Lattice parameter b and lattice parameter a of crystals of space group Immm that contain nitrogen: calculated values

The table lists the lattice parameter b and lattice parameter a of 6 crystals of space group Immm that contain nitrogen, as calculated with SevenNet-0+D3(BJ) in SevenNet.

<table>
<tr><th>crystal</th><th>b (Å)</th><th>a (Å)</th></tr>
<tr><td>Y2InN3</td><td>4.809</td><td>3.434</td></tr>
<tr><td>Sc4InN5</td><td>4.521</td><td>3.195</td></tr>
<tr><td>Sc6InN7</td><td>4.503</td><td>3.185</td></tr>
<tr><td>Sc6GaN7</td><td>4.443</td><td>3.140</td></tr>
<tr><td>Sc2GaN3</td><td>4.437</td><td>3.111</td></tr>
<tr><td>Sc6AlN7</td><td>4.446</td><td>3.107</td></tr>
</table>

The largest lattice parameter a in the table is found for Y2InN3 (3.434 Å), the smallest for Sc6AlN7 (3.107 Å). Crystals with a larger lattice parameter b tend to have a larger lattice parameter a as well. One exception is given by Sc6AlN7, whose lattice parameter b (4.446 Å) is larger than that of Sc6GaN7 (4.443 Å) while its lattice parameter a (3.107 Å) is smaller than that of Sc6GaN7 (3.140 Å). The mean lattice parameter a is 3.271 Å for the 3 crystals that contain indium and 3.119 Å for all others.